## The distance to the site's neighbours, change in volume per atom and density of states near the Fermi level of point defects in crystals that contain sulfur

For this report I calculated the distance to the site's neighbours, change in volume per atom and density of states near the Fermi level of 6 point defects in crystals that contain sulfur with vdW-DF-C09, using SIESTA, and the results are collected in the table.

```
crystal    crystal structure                      defect  mean distance to neighbours (Å)  change in volume (%)  DOS within 0.4 eV of the Fermi level (states/eV per atom)
TaWS4                  P-6m2                    6.25% Cl                            2.542                 0.347                                                       0.25
VS2                   P6_3mc  Bi-doped, cell of 24 atoms                            2.621                 8.654                                                       0.61
NbS2               CdI2 type                    12.5% Se                            2.611                 2.429                                                       0.52
NbWSe2S2               P-6m2                      25% As                            2.794                -1.176                                                       0.41
VMoS4                  P-3m1                     4.17% P                            2.373                -0.425                                                       0.34
Sn2TeSeS2               P3m1  Al-doped, cell of 24 atoms                            2.563                -2.522                                                       0.30
```

Of all the crystals in the table, Bi-doped VS2 has the highest density of states near the Fermi level (0.61 states/eV per atom) and TaWS4 with 6.25% Cl the lowest (0.25 states/eV per atom). Crystals with a higher density of states near the Fermi level mostly have a larger distance to the site's neighbours as well, though this is a tendency and not a strict rule. An example that breaks the pattern is Bi-doped VS2 compared with NbWSe2S2 with 25% As. Its density of states near the Fermi level (0.61 states/eV per atom) is higher than that of NbWSe2S2 with 25% As (0.41 states/eV per atom), and still its distance to the site's neighbours (2.621 Å) is smaller than the 2.794 Å of NbWSe2S2 with 25% As.